Calculated volume per atom, formation energy and maximum atomic spin moment for crystals of space group Imm2

Here are the volume per atom, formation energy and maximum atomic spin moment for 10 crystals of space group Imm2. All values were calculated with PBE+U, using VASP 6.6.1.

| crystal | volume per atom (Å³) | formation energy (eV/atom) | max. spin moment of an atom (μB) |
|---|---|---|---|
| Sr8V4O17 | 15.9 | −2.976 | 1.8 |
| MgCr4FeO8 | 11.0 | −2.403 | 3.7 |
| Sr4VCr6O16 | 17.4 | −2.395 | 2.9 |
| SrMnGa4O8 | 13.4 | −2.360 | 4.7 |
| CsMnAlO4 | 18.7 | −2.326 | 3.1 |
| TaMn2RuO8 | 11.3 | −2.188 | 3.9 |
| BaCr4CdO8 | 14.4 | −1.979 | 2.9 |
| BaCdFe4O8 | 14.5 | −1.855 | 4.1 |
| La3EuAl14Pt2 | 20.9 | −0.601 | 6.7 |
| EuTiCo11 | 12.7 | −0.022 | 6.7 |

Of all the crystals here, La3EuAl14Pt2 has the largest volume per atom (20.9 Å³), while MgCr4FeO8 has the smallest (11.0 Å³). The maximum atomic spin moment does not follow the volume per atom in any obvious pattern here.